The following table collects calculated minimum direct gap and electron affinity for 14 sheets that contain tellurium. We obtain them with LDA in PySCF 2.15.1. rev-vdW-DF2 provides the relaxed crystal structures that these calculations start from.

| crystal | form | minimum direct gap (eV) | electron affinity (eV) |
|---|---|---|---|
| PbSb2Te4 | 2 layers | 0.4 | 4.647 |
| PbBi2Te4 | parallel, Te over Bi | 0.7 | 4.625 |
| SnSb2Te4 | parallel, Te over a deeper Te | 0.3 | 4.610 |
| GeSnBi4Te8 | 2 layers | 0.6 | 4.588 |
| Sb4Te3Se3 | single layer | 0.9 | 4.586 |
| GeSnSb4Te8 | 2 layers | 0.4 | 4.497 |
| Ge2Bi3SbTe8 | 2 layers | 0.6 | 4.456 |
| GaTe | single layer | 1.7 | 4.105 |
| MoTe2 | turned 180°, Te over Mo | 1.1 | 4.051 |
| GeSnTe2 | single layer | 0.7 | 4.024 |
| Sn4TeSe2S | 2 layers | 0.5 | 4.014 |
| Ge2TeSe | single layer | 0.7 | 3.853 |
| WTe2 | 4 layers | 1.0 | 3.835 |
| GeSb2Te4 | 2 layers | 0.3 | 3.664 |

With 4.051 eV and 4.014 eV, MoTe2 and Sn4TeSe2S almost match in electron affinity, yet they reach a minimum direct gap of 1.1 eV and 0.5 eV. Across the table, the electron affinity and the minimum direct gap vary without any evident connection. If we average over the 6 crystals that contain antimony, we obtain a minimum direct gap of 0.5 eV. The remaining crystals give 0.9 eV.